## Table of effective electron mass and mean nearest-neighbour distance for crystals that contain oxygen

All 9 crystals that contain oxygen in the table were run through CP2K 2026.2 with LDA to obtain their effective electron mass and mean nearest-neighbour distance.

```json
[
  {"crystal": "Bi4BrNO4 (C2/m)", "electron mass (mₑ)": 0.24, "mean nearest-neighbour distance (Å)": 2.32},
  {"crystal": "CaInAsO (P6_3mc)", "electron mass (mₑ)": 0.13, "mean nearest-neighbour distance (Å)": 2.27},
  {"crystal": "Mg2ZnO3 (I4/mmm)", "electron mass (mₑ)": 0.29, "mean nearest-neighbour distance (Å)": 2.10},
  {"crystal": "TiHgO3 (Imma)", "electron mass (mₑ)": 0.44, "mean nearest-neighbour distance (Å)": 2.00},
  {"crystal": "ZrGeO4 (Cmmm)", "electron mass (mₑ)": 0.38, "mean nearest-neighbour distance (Å)": 1.92},
  {"crystal": "CaGeSnO5 (C2/c)", "electron mass (mₑ)": 0.35, "mean nearest-neighbour distance (Å)": 1.85},
  {"crystal": "LaYV2O8 (I-4)", "electron mass (mₑ)": 1.82, "mean nearest-neighbour distance (Å)": 1.83},
  {"crystal": "YVO4 (I4_1/amd)", "electron mass (mₑ)": 1.04, "mean nearest-neighbour distance (Å)": 1.79},
  {"crystal": "ZrSi2GeN4O2 (P1)", "electron mass (mₑ)": 1.41, "mean nearest-neighbour distance (Å)": 1.72}
]
```

Of all entries, Bi4BrNO4 comes out with the largest mean nearest-neighbour distance (2.32 Å) and ZrSi2GeN4O2 with the smallest mean nearest-neighbour distance (1.72 Å). Sorting by mean nearest-neighbour distance roughly reverses the order by effective electron mass, with a larger mean nearest-neighbour distance usually meaning a smaller effective electron mass. Not every pair follows the tendency. The mean nearest-neighbour distance of TiHgO3 is larger than that of CaGeSnO5 (2.00 Å versus 1.85 Å), while its effective electron mass of 0.44 mₑ is larger than the 0.35 mₑ of CaGeSnO5.